The table lists the distance to the site's neighbours, substitution energy and change in volume per atom of 13 arsenic-doped crystals, which we calculate with PET-OMat-S in UPET.

```
crystal,crystal structure,defect,mean distance to neighbours (Å),substitution energy (eV),change in volume (%)
CdCu2SnTe2Se2,Fmm2,"As-doped, cell of 32 atoms",2.4948,0.6,-1.55
CuAu3Sn4,P-3m1,"As-doped, cell of 32 atoms",2.8015,0.7,-0.67
Ga2TeSe2,I4_1md,"As-doped, cell of 30 atoms",2.4627,1.2,-0.58
ZnCd2Te2Se,P3m1,"As-doped, cell of 24 atoms",2.6075,1.5,-0.05
CdSe,rock salt,"As-doped, cell of 54 atoms",2.8149,1.6,-0.05
Si2GeC,P-4m2,"As-doped, cell of 32 atoms",2.3579,0.0,0.06
Si9Ge,R3m,"As-doped, cell of 40 atoms",2.4553,0.3,0.25
CaP,P-62m,"As-doped, cell of 72 atoms",2.4307,0.1,0.28
SiGe,Imm2,"As-doped, −1% biaxial strain in the (001) plane, cell of 32 atoms",2.4688,0.2,0.33
Si14GeSn,P-42m,"As-doped, cell of 32 atoms",2.4575,0.3,0.41
ZrTi3Si8,Amm2,"As-doped, cell of 36 atoms",2.6716,0.3,0.60
MgPbSeS,R3m,"As-doped, cell of 28 atoms",2.8088,1.8,0.76
Sn2SeS3,Imm2,"As-doped, cell of 24 atoms",2.7174,1.4,1.17
```

- Of all crystals listed, As-doped MgPbSeS shows the highest substitution energy, at 1.8 eV, while As-doped Si2GeC shows the lowest, at 0.0 eV.
- Crystals with a higher substitution energy tend to have a larger distance to the site's neighbours as well, although the trend is not strict.
- The tendency does not hold for As-doped Ga2TeSe2 and As-doped ZrTi3Si8. With a substitution energy of 1.2 eV, As-doped Ga2TeSe2 exceeds As-doped ZrTi3Si8 (0.3 eV) in this respect, but its distance to the site's neighbours of 2.4627 Å is smaller than that of As-doped ZrTi3Si8, which is 2.6716 Å.